## Results for crystals of space group Fd-3m: volume per atom, refractive index and minimum direct gap

The table lists the volume per atom, refractive index and minimum direct gap of 9 crystals of space group Fd-3m, calculated with PBE in VASP 6.6.1.

```
crystal,volume per atom (Å³),long-wavelength refractive index,minimum direct gap (eV)
CsAlO2,17.275,1.80,4.285
Ta2Zn2O7,12.400,2.45,1.893
Ca2Ta2O7,13.273,2.21,2.312
Sc2Ti2O7,10.952,2.57,2.341
GeO2,21.299,1.55,2.580
Y2Hf2O7,13.163,2.12,3.324
Y2Zr2O7,13.339,2.18,2.899
Y2Ti2O7,11.924,2.44,2.801
SiO2,17.308,1.44,5.374
```

The largest and smallest values of refractive index are found for Sc2Ti2O7 (2.57) and SiO2 (1.44) respectively. In general, a higher refractive index goes with a smaller volume per atom in this table. One exception is Ta2Zn2O7 compared with Y2Ti2O7. Its refractive index of 2.45 exceeds the 2.44 of Y2Ti2O7, while its volume per atom of 12.400 Å³ is larger than the 11.924 Å³ of Y2Ti2O7. The refractive index decreases monotonically along the group series Y2Ti2O7 2.44, Y2Zr2O7 2.18, Y2Hf2O7 2.12.